Calculated minimum optical phonon frequency and volume per atom for crystals of space group Imm2

The table below lists the minimum optical phonon frequency and volume per atom of 7 crystals of space group Imm2, all calculated with rigid-ion Morse in LAMMPS.

| crystal | min. optical phonon at Γ (cm⁻¹) | volume per atom (Å³) |
|---|---|---|
| SrSc2TiO6 | 130 | 12.5 |
| BaSc2TiO6 | 122 | 12.9 |
| SrCaSn2O6 | 56 | 12.9 |
| CaZn6O7 | 54 | 12.4 |
| CaSc2TiO6 | 48 | 12.2 |
| BaAl2SnO6 | -92 | 11.1 |
| MgSc2SnO6 | -95 | 12.0 |

Broadly speaking, crystals whose minimum optical phonon frequency is higher mostly have a larger volume per atom too. One exception is SrSc2TiO6 against SrCaSn2O6: SrSc2TiO6 has the higher minimum optical phonon frequency (130 cm⁻¹ against 56 cm⁻¹), yet its volume per atom is smaller, at 12.5 Å³ compared with 12.9 Å³. The series CaSc2TiO6 12.2 Å³, SrSc2TiO6 12.5 Å³, BaSc2TiO6 12.9 Å³ changes a single element down a group, and the volume per atom rises with each step.

Negative values in the phonon table stand for imaginary frequencies, which means the structure is not stable in this form.